## Table of density, lattice parameter a and density of states near the Fermi level for crystals with the cubic perovskite structure

This table gives the density, lattice parameter a and density of states near the Fermi level of 8 crystals with the cubic perovskite structure, as obtained from PBEsol calculations carried out in GPAW.

| crystal | density (g/cm³) | a (Å) | DOS within 0.2 eV of the Fermi level (states/eV per atom) |
|---|---|---|---|
| TiPbSe3 | 6.8 | 4.935 | 0.49 |
| BaTiS3 | 4.3 | 4.765 | 0.25 |
| TiPbS3 | 5.6 | 4.704 | 0.32 |
| BaPbO3 | 8.3 | 4.280 | 0.35 |
| RbHgH3 | 6.8 | 4.124 | 0.13 |
| TaHgO3 | 11.1 | 4.001 | 0.30 |
| TaCdO3 | 8.9 | 3.988 | 0.37 |
| TaZnO3 | 7.9 | 3.956 | 0.35 |

In most cases, a higher density goes together with a smaller lattice parameter a. A comparison of TaHgO3 with TaZnO3 runs against this tendency: TaHgO3 has a higher density (11.1 g/cm³ against 7.9 g/cm³), and yet its lattice parameter a, 4.001 Å, is larger than the 3.956 Å of TaZnO3. At the two ends of the range in lattice parameter a are TiPbSe3, with 4.935 Å, and TaZnO3, with 3.956 Å.